## Calculated density, shear modulus and elastic constant C11 of crystals that contain selenium

Listed here are 18 crystals that contain selenium with their density, shear modulus and elastic constant C11, calculated with PET-OMat-S in UPET.

| crystal | density (g/cm³) | shear modulus (GPa) | C11 (GPa) |
|---|---|---|---|
| K4ZnSeC (R3m) | 2.289 | 8.57 | 26 |
| ScZnAsSe (R3m) | 4.157 | 12.26 | 66 |
| Hg2TeSe (P3m1) | 7.441 | 13.10 | 54 |
| Hg4Se3S (P3m1) | 7.445 | 14.79 | 64 |
| Cd6TeSe5 (P3m1) | 5.356 | 14.93 | 62 |
| MgHgSe2 (P-4m2) | 5.512 | 15.16 | 68 |
| Cd5TeSe4 (I-4m2) | 5.364 | 15.16 | 67 |
| Mg4Se3S (P3m1) | 2.931 | 15.77 | 71 |
| RbBiSe2 (R-3m) | 5.684 | 18.28 | 59 |
| Ag2SeS (R-3m) | 6.905 | 19.17 | 102 |
| SnSe (rock salt) | 5.910 | 22.52 | 117 |
| ZrSeS (R3m) | 4.427 | 23.88 | 76 |
| Ge5TeSe2S2 (R-3m) | 5.270 | 27.25 | 85 |
| GeSe (rock salt) | 5.522 | 31.67 | 137 |
| Al4CdAs4Se (R3m) | 4.046 | 33.71 | 112 |
| Mg2ScSe3F (P-6m2) | 4.408 | 36.49 | 122 |
| TiWSe2 (P-3m1) | 9.576 | 81.47 | 211 |
| MoSe2O9 (P-3m1) | 4.385 | 118.55 | 283 |

The elastic constant C11 is highest for MoSe2O9 and lowest for K4ZnSeC. Crystals with a higher shear modulus mostly have a higher elastic constant C11 as well. Compare RbBiSe2 and ScZnAsSe. The shear modulus is 18.28 GPa for RbBiSe2 and 12.26 GPa for ScZnAsSe. The elastic constant C11 of RbBiSe2, 59 GPa, is nevertheless lower than that of ScZnAsSe, 66 GPa.